# Calculated formation energy, minimum optical phonon frequency and maximum zone-centre phonon frequency without LO shift for crystals of space group P-6m2

For this table I ran VASP 6.6.1 with PBEsol on 10 crystals of space group P-6m2 and took their formation energy, minimum optical phonon frequency and maximum zone-centre phonon frequency without LO shift from the output.

| crystal | formation energy (eV/atom) | min. optical phonon at Γ (cm⁻¹) | max. phonon at Γ, no LO shift (cm⁻¹) |
|---|---|---|---|
| K2ZnCdBi2 | −0.246 | −27.44 | 163 |
| BaY2Zr | 0.218 | 19.76 | 168 |
| Cu3Ag3Sn2 | 0.036 | 56.34 | 193 |
| Ni2BiAs | −0.135 | 119.95 | 265 |
| Co2CuAg | 0.349 | 69.50 | 265 |
| InSbS2 | −0.051 | −38.87 | 282 |
| KTiPBr2 | −1.092 | 73.50 | 330 |
| W2Mo3N5 | −0.447 | 65.29 | 495 |
| TiVC2 | −0.608 | 324.05 | 748 |
| CaYGeH | −0.515 | −53.32 | 1209 |

I get the highest formation energy for Co2CuAg (0.349 eV/atom) and the lowest formation energy for KTiPBr2 (−1.092 eV/atom). As far as I can see, maximum zone-centre phonon frequency without LO shift tends to drop as formation energy rises in this set. One case that goes against this is Co2CuAg and K2ZnCdBi2: Co2CuAg has the higher formation energy of the two (0.349 eV/atom against −0.246 eV/atom), yet its maximum zone-centre phonon frequency without LO shift of 265 cm⁻¹ is higher than the 163 cm⁻¹ of K2ZnCdBi2.

A quick word on the phonon frequencies in the table: where a value is negative, it stands for an imaginary frequency, and that tells us the structure isn't stable as it stands.